This table covers 10 bismuth-doped crystals that contain selenium. For each it gives change in volume per atom, maximum atomic spin moment, gap between filled and empty levels and distance to the site's neighbours, as calculated with r2SCAN using the unnamed plane-wave code.

| crystal | crystal structure | defect | change in volume (%) | max. spin moment of an atom (μB) | gap between filled and empty levels (eV) | mean distance to neighbours (Å) |
|---|---|---|---|---|---|---|
| Mg2Cd2Te3Se | C2 | Bi-doped, cell of 32 atoms | 1.5 | 0.301 | 0.54 | 3.103 |
| Mg2Cd3Se5 | I-4m2 | Bi-doped, cell of 50 atoms | 1.2 | 0.295 | 0.00 | 2.843 |
| MgSe | zinc blende | Bi-doped, cell of 54 atoms | 1.4 | 0.325 | 0.00 | 2.806 |
| Zn5Se2S3 | I-4m2 | Bi-doped, cell of 50 atoms | 2.3 | 0.217 | 0.23 | 2.760 |
| Mg4ZnHgSe2S4 | Cm | Bi-doped, cell of 24 atoms | 4.2 | 0.200 | 0.39 | 2.753 |
| Zn3TeSeS | P3m1 | Bi-doped, cell of 36 atoms | 2.6 | 0.175 | 0.00 | 2.685 |
| Al2CuAsSe2 | I-4m2 | Bi-doped, cell of 30 atoms | 2.4 | 0.187 | 0.28 | 2.659 |
| Zn3Al2Se6 | R3 | Bi-doped, cell of 44 atoms | 1.6 | 0.222 | 0.00 | 2.656 |
| Ga2CuAsSe2 | I-4m2 | Bi-doped, cell of 30 atoms | 2.2 | 0.183 | 0.00 | 2.654 |
| BaSc2Se4O12 | P-1 | Bi-doped, cell of 38 atoms | 1.5 | 0.291 | 0.33 | 2.033 |

Sorting these crystals by gap between filled and empty levels gives no clear order in change in volume per atom.